Below are r2SCAN values of distance to the site's neighbours and density of states near the Fermi level for 9 platinum-doped crystals, all calculated with the unnamed code.

```
crystal   crystal structure                      defect  mean distance to neighbours (Å)  DOS within 0.4 eV of the Fermi level (states/eV per atom)
Pd2Si                 P-62m  Pt-doped, cell of 27 atoms                           2.4169                                                       0.21
Co2NiSi6             I4/mmm  Pt-doped, cell of 36 atoms                           2.4487                                                       0.21
LaNi2           cubic Laves  Pt-doped, cell of 24 atoms                           2.6484                                                       0.63
SrPd2As2             P4/mmm  Pt-doped, cell of 30 atoms                           2.5507                                                       0.35
IrO2                 rutile  Pt-doped, cell of 24 atoms                           1.9993                                                       0.45
Nb3Au2               I4/mmm  Pt-doped, cell of 25 atoms                           3.0217                                                       0.65
Os                      hcp  Pt-doped, cell of 36 atoms                           2.7336                                                       0.56
NiSi                  P2_13  Pt-doped, cell of 32 atoms                           2.4997                                                       0.34
Ni2Ge              P6_3/mmc  Pt-doped, cell of 36 atoms                           2.6586                                                       0.55
```

The largest distance to the site's neighbours in the table belongs to Pt-doped Nb3Au2 (3.0217 Å), the smallest distance to the site's neighbours to Pt-doped IrO2 (1.9993 Å). Across the table, a larger distance to the site's neighbours and a higher density of states near the Fermi level generally occur together. Compared with Pt-doped IrO2, Pt-doped Co2NiSi6 has a larger distance to the site's neighbours (2.4487 Å versus 1.9993 Å) and yet a lower density of states near the Fermi level (0.21 states/eV per atom versus 0.45 states/eV per atom).